We compute the density, volume per atom and band gap of 16 crystals of space group P-31m with PBEsol, using Quantum ESPRESSO, and collect the results in the table. The column for mean atomic mass follows directly from each formula and involves no calculation of the crystal.

```
crystal	density (g/cm³)	volume per atom (Å³)	mean atomic mass (u)	band gap (eV)
CaAs2O6	4.5	11.7	31.77	3.4
BaCaSb4O12	5.4	14.7	47.58	2.9
SrCaSb4O12	5.3	14.0	44.82	2.9
Li2MnF6	3.5	9.7	20.31	2.1
ScGaCu2O4	5.4	11.7	38.22	1.6
CdSn2Cl6	3.8	27.4	62.50	1.5
AlGaCu2O4	5.7	10.4	35.97	1.5
Zr10Al7	5.4	20.0	64.77	0.0
W2C	17.0	12.3	126.56	0.0
CuAuSn2	10.1	20.5	124.48	0.0
NiAuSn2	10.5	19.5	123.27	0.0
V2N	6.3	10.2	38.63	0.0
Mn6O	8.4	9.8	49.38	0.0
CrAs2O6	5.5	10.0	33.09	0.0
LiGaPb2O6	8.3	11.8	58.71	0.0
La10Sn6ICl	6.9	30.5	125.76	0.0
```

- The volume per atom ranges from 9.7 Å³ for Li2MnF6 to 30.5 Å³ for La10Sn6ICl.
- Crystals with a larger volume per atom mostly have a higher mean atomic mass as well.
- CdSn2Cl6 and W2C run against this tendency: CdSn2Cl6 has the larger volume per atom of the two (27.4 Å³ against 12.3 Å³), yet its mean atomic mass, 62.50 u, is lower than that of W2C, 126.56 u.
- A similar exception appears for CaAs2O6 and Mn6O: the volume per atom of CaAs2O6 is larger than that of Mn6O (11.7 Å³ against 9.8 Å³), but the mean atomic mass of CaAs2O6 is lower (31.77 u against 49.38 u).

The band gaps from PBEsol typically underestimate the measured ones.